Computed band gap and volume per atom for crystals of space group P2_1/c that contain selenium

Below are band gap and volume per atom of 17 crystals of space group P2_1/c that contain selenium. The values come from PBE calculations run in VASP. Band gaps from PBE are usually smaller than measured ones. Volumes from PBE tend to be a little too large, which makes densities a little too low.

```
crystal,band gap (eV),volume per atom (Å³)
Ag2Se,0.000,21.781
CrSe2O6,0.000,15.069
CoAuSe4,0.000,19.683
HfSe2,0.541,23.608
LaAgTeSe,0.665,27.148
TeSeO6,0.839,11.357
SnPSe3,1.286,27.234
MgBeSe4,1.311,20.079
SiPSe3,1.325,26.966
GePSe3,1.395,26.255
MnSe2O6,1.441,14.575
CsBSe3,1.648,31.239
PbPSe3,1.670,27.426
CsGaSe3,1.682,35.837
Na2ZnSe2,1.700,24.850
Cs2Se,1.815,46.742
BaPSe3,2.152,30.116
```

The series SiPSe3 1.325 eV, GePSe3 1.395 eV, SnPSe3 1.286 eV, PbPSe3 1.670 eV shows no steady trend in band gap. Crystals with a larger band gap mostly have a larger volume per atom as well.

Compare MnSe2O6 and LaAgTeSe: band gap is 1.441 eV and 0.665 eV, volume per atom is 14.575 Å³ and 27.148 Å³. So MnSe2O6 has the larger band gap but the smaller volume per atom. The same break in the trend shows for TeSeO6 and Ag2Se. The band gap of TeSeO6 is larger, 0.839 eV against 0.000 eV, while its volume per atom (11.357 Å³) is smaller than that of Ag2Se (21.781 Å³).